### Longitudinal speeds of sound of crystals of space group P4/mmm that contain oxygen

For 16 crystals of space group P4/mmm that contain oxygen, longitudinal speeds of sound as calculated with SevenNet-0 using SevenNet. The mean atomic mass is not calculated but taken from the formula.

| crystal | longitudinal speed of sound (km/s) | mean atomic mass (u) |
|---|---|---|
| Sr2HfNbO6 | 6.309 | 54.3 |
| NaLaSn2O6 | 6.124 | 49.5 |
| CsLaGe2O6 | 6.140 | 51.3 |
| W3MoO12 | 7.776 | 52.5 |
| KHf2BiO6 | 5.702 | 70.1 |
| BaSr2Nb3O9 | 6.699 | 49.0 |
| Ba2ZrPbO6 | 5.503 | 66.9 |
| Sr2CoNiO5 | 5.314 | 41.4 |
| BaSr2Hf3O9 | 6.210 | 66.1 |
| LaTiSO2 | 6.276 | 50.2 |
| Ba2TiRuO6 | 6.196 | 52.0 |
| Ca6GeSnO2 | 5.264 | 46.4 |
| LiGe2BiO6 | 6.452 | 45.7 |
| Ba2TiTaO6 | 6.065 | 59.9 |
| TiSiPb2O6 | 5.925 | 58.6 |
| LaYAl2O6 | 7.579 | 37.8 |

Mean atomic mass and longitudinal speed of sound show no clear relation in this table. Mean atomic mass hardly separates W3MoO12 and Ba2TiRuO6 (52.5 u, 52.0 u), but longitudinal speed of sound does (7.776 km/s, 6.196 km/s).